The calculations covered 12 crystals that contain copper. They were done in Quantum ESPRESSO with PBE. The table records the density of states near the Fermi level and Fermi velocity for each.

| crystal | structure | DOS within 0.2 eV of the Fermi level (states/eV per atom) | mean Fermi velocity (×10⁵ m/s) |
|---|---|---|---|
| Al2CuRh | Heusler | 0.4 | 8.372 |
| AlCuPt | P3m1 | 0.4 | 6.924 |
| CuRh2Sn | Heusler | 0.4 | 5.021 |
| CoCu | P-3m1 | 0.5 | 5.016 |
| InCuPCl | P-6m2 | 0.6 | 4.404 |
| Fe2NiCu | P4/mmm | 0.7 | 3.843 |
| Cu3Rh | Cmmm | 0.8 | 3.769 |
| TiAlInCu | P4mm | 0.6 | 3.257 |
| CoCuRePb | F-43m | 0.7 | 2.883 |
| CuRh | NiAs type | 1.4 | 2.821 |
| ZrCuN2 | R-3m | 0.8 | 2.757 |
| CoNi2Cu | F-43m | 1.1 | 1.904 |

The Fermi velocity was highest for Al2CuRh (8.372 ×10⁵ m/s) and lowest for CoNi2Cu (1.904 ×10⁵ m/s). Density of states near the Fermi level and Fermi velocity tended to move in opposite directions. A higher density of states near the Fermi level usually came with a lower Fermi velocity. An exception appeared with Fe2NiCu. Its density of states near the Fermi level of 0.7 states/eV per atom exceeded the 0.6 states/eV per atom of TiAlInCu. Its Fermi velocity of 3.843 ×10⁵ m/s was nonetheless higher than that of TiAlInCu, which was 3.257 ×10⁵ m/s. Among the crystals that contain aluminium, 3 in all, the Fermi velocity averaged 6.184 ×10⁵ m/s. The remaining crystals averaged 3.602 ×10⁵ m/s.